### Lattice parameter c and density of states near the Fermi level in crystals of space group I-42d

Here we look at 7 crystals of space group I-42d. The table shows their lattice parameter c and density of states near the Fermi level. We calculated these values with AM05, using SIESTA 5.4.2.

```
crystal   c (Å)  DOS within 0.2 eV of the Fermi level (states/eV per atom)
GeSnP2   7.9978                                                      0.247
Sn3Bi    6.4685                                                      0.492
Sn3Sb    6.3821                                                      0.475
GeSn3    6.2806                                                      0.499
GeSnAs2  8.2463                                                      0.265
SiSn3    6.1704                                                      0.495
InSn3    6.3235                                                      0.423
```

Which crystal has the highest density of states near the Fermi level? The answer is GeSn3, with 0.499 states/eV per atom. The lowest density of states near the Fermi level is found for GeSnP2, with 0.247 states/eV per atom. Now compare the lattice parameter c with the density of states near the Fermi level. Crystals with a larger lattice parameter c mostly have a lower density of states near the Fermi level. This is a tendency, not a strict rule.

Here is one exception. The lattice parameter c of Sn3Bi is 6.4685 Å, and that of InSn3 is 6.3235 Å. So Sn3Bi has the larger lattice parameter c. But the density of states near the Fermi level of Sn3Bi is higher: 0.492 states/eV per atom, compared with 0.423 states/eV per atom for InSn3. Some crystals contain germanium. There are 3 of them. On average, their density of states near the Fermi level is 0.337 states/eV per atom. For the others, the average is 0.471 states/eV per atom.